### Calculated effective electron mass and band gap for a set of crystals of three elements

The following table reports calculated values of the effective electron mass and band gap for 6 crystals of three elements, obtained at the revTPSS level in VASP. Structural relaxation preceded the calculations and was performed with PBE+D3(BJ).

| crystal | structure | electron mass (mₑ) | band gap (eV) |
|---|---|---|---|
| TaSbCl8 | Cmmm | 0.597 | 1.093 |
| HfPtS4 | P2/m | 0.426 | 0.696 |
| Bi4TeS5 | C2/m | 0.190 | 0.680 |
| ZnSnO2 | P4mm | 0.429 | 0.664 |
| MgSn5O6 | Pm | 0.376 | 0.544 |
| GaInSe2 | R3m | 0.087 | 0.447 |

On the whole, the effective electron mass and the band gap rise together: where the effective electron mass is larger, the band gap is usually larger too. One pair that goes against it is ZnSnO2 and HfPtS4. Although ZnSnO2 has the larger effective electron mass, 0.429 mₑ compared with 0.426 mₑ, its band gap of 0.664 eV is smaller than the 0.696 eV of HfPtS4. The band gap spans the range from 0.447 eV for GaInSe2 to 1.093 eV for TaSbCl8.